## Sulfur vacancies, computed density of states near the Fermi level and maximum shift of a host atom

The table holds calculated density of states near the Fermi level and maximum shift of a host atom of 9 sulfur vacancies. Method: PBEsol. Program: VASP.

```
crystal     crystal structure                                               defect  DOS within 0.4 eV of the Fermi level (states/eV per atom)  max. shift of a host atom (Å)
CuAsS                    Pnma                          S vacancy, cell of 23 atoms                                                       0.11                            0.5
Cd2SeS                   R-3m                          S vacancy, cell of 27 atoms                                                       0.13                            0.2
Al3S4                   Fd-3m                          S vacancy, cell of 55 atoms                                                       0.20                            1.6
TiSn3Se4S4               C2/m  S vacancy (next to 2 Sn and 1 Ti), cell of 23 atoms                                                       0.22                            0.5
TiSn3Te4S4                R3m  S vacancy (next to 2 Sn and 1 Ti), cell of 23 atoms                                                       0.36                            0.6
Cu6SeS5                  P3m1            S vacancy (site 2 of 5), cell of 35 atoms                                                       0.38                            1.8
Nb4GaS8                 F-43m            S vacancy (4-fold site), cell of 25 atoms                                                       0.43                            0.6
NiSbS                   P2_13                          S vacancy, cell of 23 atoms                                                       0.46                            0.5
NbS2                        –                   S vacancy, sheet, cell of 35 atoms                                                       0.54                            0.5
```

The maximum shift of a host atom varies without clear relation to the density of states near the Fermi level.